### Crystals of space group Pmmn and their electron–phonon coupling constant and lattice parameter b

This section treats 12 crystals of space group Pmmn. The table gives their electron–phonon coupling constant and lattice parameter b, each computed with PBEsol in the unnamed plane-wave code.

```
crystal  electron–phonon coupling λ  b (Å)
Ti3Sn                         0.718  5.657
Ti3Al                         0.481  5.558
Ti3Si                         0.400  5.351
RuB2                          0.397  4.625
Zr2CN                         0.377  4.603
ZrNbC2                        0.658  4.561
Hf2CN                         0.348  4.545
CuAg                          0.198  4.456
AlAg                          0.246  3.880
CuPt                          0.275  3.761
CuIr                          0.383  3.739
AlCu                          0.237  3.608
```

The electron–phonon coupling constant spans a range from 0.198 for CuAg to 0.718 for Ti3Sn. The table shows a general tendency for the electron–phonon coupling constant to rise as the lattice parameter b rises. CuAg and CuIr depart from the trend. With a lattice parameter b of 4.456 Å, CuAg exceeds CuIr (3.739 Å), yet the electron–phonon coupling constant of CuAg, 0.198, is smaller than that of CuIr, 0.383. Likewise, Ti3Si reaches a larger lattice parameter b than ZrNbC2 (5.351 Å versus 4.561 Å) and still has a smaller electron–phonon coupling constant, with 0.400 against 0.658. RuB2 and ZrNbC2 have nearly the same lattice parameter b, 4.625 Å and 4.561 Å, yet their electron–phonon coupling constant differs clearly: 0.397 against 0.658.